Work function and density of states near the Fermi level of films with (10-10) faces, calculated values

The following table reports calculated work function and density of states near the Fermi level for 13 films with (10-10) faces. The calculations were made with LDA, and CP2K 2026.2 was used throughout. These calculations start from structures that had been relaxed with PBEsol.

```
crystal           crystal structure                    film  work function (eV)  DOS within 0.2 eV of the Fermi level (states/eV per atom)
Fe5Si2Ge3(10-10)                  –  7 Å, Si at the surface                 4.8                                                       0.73
NiCu(10-10)                    R-3m                   5.7 Å                 5.1                                                       1.32
CsC8(10-10)                  P6/mmm                   4.3 Å                 4.3                                                       0.20
MoB2(10-10)                P6_3/mmc                   5.0 Å                 5.0                                                       0.47
Ti3CN2(10-10)                 P-3m1                   5.2 Å                 4.1                                                       0.50
Ni2Ge(10-10)               P6_3/mmc                  13.8 Å                 4.8                                                       0.67
Ti2Ga(10-10)               P6_3/mmc                  15.5 Å                 4.0                                                       1.40
Ti(10-10)                       hcp                  15.1 Å                 3.9                                                       1.43
MnAl2Si(10-10)             P6_3/mmc                   3.4 Å                 3.5                                                       0.38
ZrN(10-10)                NiAs type                   5.5 Å                 3.7                                                       0.44
ZnNiSn2(10-10)                P-3m1                   3.6 Å                 4.5                                                       0.68
Ti4Al2CN(10-10)               P-3m1                   5.2 Å                 4.2                                                       0.82
Zr3CN2(10-10)                 P-3m1                   5.6 Å                 3.9                                                       0.51
```

The density of states near the Fermi level ranges from 0.20 states/eV per atom for CsC8(10-10) to 1.43 states/eV per atom for Ti(10-10). The values of the work function and those of the density of states near the Fermi level vary independently of one another, as far as this table shows. A mean density of states near the Fermi level of 1.04 states/eV per atom is found for the 4 crystals that contain titanium, and one of 0.60 states/eV per atom for all other crystals in the table.